## Defect formation energy and maximum shift of a host atom of fluorine interstitials

The table lists the defect formation energy and maximum shift of a host atom of 11 fluorine interstitials, calculated with SevenNet-l3i5+D3(BJ) in SevenNet.

| crystal | crystal structure | defect | defect formation energy (eV) | max. shift of a host atom (Å) |
|---|---|---|---|---|
| AlP | wurtzite | F interstitial, cell of 37 atoms | -2.8 | 0.30 |
| InAs | zinc blende | F interstitial, cell of 33 atoms | -2.8 | 0.11 |
| SiSe2 | Ibam | F interstitial, cell of 37 atoms | -2.3 | 0.66 |
| InP | zinc blende | F interstitial, cell of 33 atoms | -2.6 | 0.10 |
| GaInSe2 | P-6m2 | F interstitial, cell of 33 atoms | -2.7 | 0.08 |
| ZrSeS | P3m1 | F interstitial, cell of 28 atoms | -2.1 | 0.80 |
| BaPbF6 | R-3m | F interstitial, +1.6% biaxial strain in the (0001) plane, cell of 25 atoms | 0.5 | 0.92 |
| InAgSe2 | P-4m2 | F interstitial, cell of 33 atoms | -1.4 | 0.28 |
| SrF2 | fluorite | F interstitial, cell of 25 atoms | 0.6 | 0.08 |
| Na2HgO2 | I4/mmm | F interstitial, cell of 26 atoms | -2.1 | 0.15 |
| AlIn2N3 | P3m1 | F interstitial, cell of 37 atoms | -2.2 | 1.18 |

Within this set of crystals, the maximum shift of a host atom cannot be inferred from the defect formation energy, since no clear connection between the two is present.

Defects are modelled as neutral. The atoms added or removed are exchanged with the pure elements in the energies given.